Table of band gaps for crystals of space group R-3

Calculations with LDA in GPAW gave band gaps for 6 crystals of space group R-3, as tabulated below. Before the calculations, each structure was relaxed with PBE. Mean atomic mass is taken from the formula and is not an output of the calculations.

```json
[
  {"crystal": "TlSbO3", "mean atomic mass (u)": 74.8, "band gap (eV)": 2.387},
  {"crystal": "HfZnIn2O6", "mean atomic mass (u)": 57.0, "band gap (eV)": 1.982},
  {"crystal": "KTaO3", "mean atomic mass (u)": 53.6, "band gap (eV)": 4.371},
  {"crystal": "NaTaO3", "mean atomic mass (u)": 50.4, "band gap (eV)": 4.509},
  {"crystal": "LiTaO3", "mean atomic mass (u)": 47.2, "band gap (eV)": 4.303},
  {"crystal": "Li8HfO6", "mean atomic mass (u)": 22.0, "band gap (eV)": 5.272}
]
```

Band gap and mean atomic mass tend to move in opposite directions: where band gap is larger, mean atomic mass is usually lower. TlSbO3 and HfZnIn2O6 do not fit this pattern. Band gap is larger for TlSbO3 (2.387 eV against 1.982 eV), while its mean atomic mass is higher (74.8 u against 57.0 u). Values of band gap range from 1.982 eV for HfZnIn2O6 to 5.272 eV for Li8HfO6.